## Overview of maximum zone-centre phonon frequency without LO shift, mean nearest-neighbour distance, density and Debye temperature in crystals that contain titanium

The table below lists the maximum zone-centre phonon frequency without LO shift, mean nearest-neighbour distance, density and Debye temperature of 7 crystals that contain titanium, all calculated with MACE-MPA-0 in MACE.

```
crystal	max. phonon at Γ, no LO shift (cm⁻¹)	mean nearest-neighbour distance (Å)	density (g/cm³)	elastic Debye temperature (K)
Hf3TiGe4 (Cmmm)	217.28	2.6493	9.477	277.8
TiAl2W (Cmmm)	291.57	2.7163	7.584	330.7
TiNiSi (half-Heusler)	316.44	2.4142	5.160	504.7
LaTiSO2 (P4/mmm)	380.36	2.2350	5.501	419.9
Zr2TiNbSi4 (Pm)	388.11	2.5374	5.503	551.1
Ti4Cr4CN7 (Amm2)	510.63	2.0305	5.952	615.7
Hf3Ti2C5 (Immm)	643.04	2.2388	9.784	634.7
```

In this set, Hf3TiGe4 has the lowest maximum zone-centre phonon frequency without LO shift, at 217.28 cm⁻¹, and Hf3Ti2C5 the highest maximum zone-centre phonon frequency without LO shift, at 643.04 cm⁻¹. There is a general tendency here: where the Debye temperature is higher, the maximum zone-centre phonon frequency without LO shift is usually higher as well. Comparing TiNiSi and LaTiSO2 shows an exception. The Debye temperature is higher for TiNiSi (504.7 K) than for LaTiSO2 (419.9 K). The maximum zone-centre phonon frequency without LO shift, however, is lower for TiNiSi (316.44 cm⁻¹) than for LaTiSO2 (380.36 cm⁻¹).